For 9 crystals of space group Pnma, the table gives the maximum atomic spin moment, formation energy and volume per atom as calculated with PBE in VASP. Unlike the other columns, the mean atomic mass is not a calculated result but follows from the formula.

| crystal | max. spin moment of an atom (μB) | formation energy (eV/atom) | volume per atom (Å³) | mean atomic mass (u) |
|---|---|---|---|---|
| TaNiP2 | 0.0 | −0.712 | 13.8 | 75.40 |
| Sc3CoSiGe | 0.0 | −0.708 | 18.2 | 49.09 |
| CoMoB | 0.0 | −0.450 | 10.2 | 55.23 |
| VNiB2 | 0.0 | −0.524 | 8.7 | 32.81 |
| LaVRhSn4 | 2.1 | −0.372 | 23.0 | 109.66 |
| FeCo2B | 2.4 | −0.216 | 9.5 | 46.13 |
| ZrMnGe | 2.8 | −0.587 | 16.7 | 72.93 |
| MnNi3C3 | 2.8 | 0.442 | 9.6 | 38.15 |
| Mn2In3Pb2 | 3.6 | 0.216 | 23.9 | 124.11 |

The formation energy ranges from −0.712 eV/atom for TaNiP2 to 0.442 eV/atom for MnNi3C3. The formation energy and the maximum atomic spin moment mostly go up together in this table.

Compare LaVRhSn4 and ZrMnGe. The formation energy of LaVRhSn4 is higher, −0.372 eV/atom against −0.587 eV/atom, but its maximum atomic spin moment is smaller: 2.1 μB against 2.8 μB. The mean formation energy comes to 0.024 eV/atom for the 3 crystals that contain manganese, against −0.497 eV/atom for the rest.

Volumes from PBE tend to be slightly larger than measured volumes. The densities therefore come out slightly too low.